### Crystals that contain tin: calculated volume per atom and density

The volume per atom and density given here for 18 crystals that contain tin were obtained by calculation, with PET-OMat-S as the method and UPET as the code.

| crystal | volume per atom (Å³) | density (g/cm³) |
|---|---|---|
| Th3Co3SnPb2 (Amm2) | 22.0 | 11.802 |
| NiCuAg4Sn2 (Pm) | 17.5 | 9.376 |
| CoCu2Sn (Pmmn) | 13.7 | 9.202 |
| SnPb (F222) | 30.8 | 8.776 |
| NbSn2 (Fddd) | 22.8 | 8.011 |
| HfW2SnN4O4 (Cm) | 14.2 | 7.671 |
| Mn6AlSn (P-6m2) | 13.3 | 7.421 |
| HgSnPb4S6 (P-3m1) | 25.8 | 7.201 |
| Ge2Sn3 (P4/mbm) | 24.7 | 6.747 |
| BaNiSnTe4 (I-4) | 32.5 | 6.017 |
| AlSn2 (I4/mmm) | 24.3 | 6.014 |
| KScSn2O6 (P4/mmm) | 13.2 | 5.233 |
| Si4Sn3C9 (P3m1) | 12.0 | 4.984 |
| Sn4TeSe2S5 (Cm) | 26.5 | 4.811 |
| CdGe2SnP4 (I-4) | 24.2 | 4.289 |
| Al3Sn (I4/mmm) | 19.7 | 4.198 |
| Si5Ge6Sn (Pm) | 23.1 | 4.162 |
| Mg4SiSnO8 (P3m1) | 11.7 | 3.780 |

Looking at the density column, Th3Co3SnPb2 stands at the top with 11.802 g/cm³, whereas Mg4SiSnO8, at 3.780 g/cm³, has the lowest density of the table. No clear connection between the volume per atom and the density can be seen in these results. The mean atomic mass in u, divided by the volume per atom in Å³ and multiplied by 1.6605, gives the density in g/cm³. The crystals NbSn2 and Si5Ge6Sn have nearly the same volume per atom (22.8 Å³ and 23.1 Å³) but clearly different values of density, 8.011 g/cm³ and 4.162 g/cm³ respectively. If the crystals that contain lead are taken separately, their 3 values of density average 9.260 g/cm³, whereas the others average 6.128 g/cm³.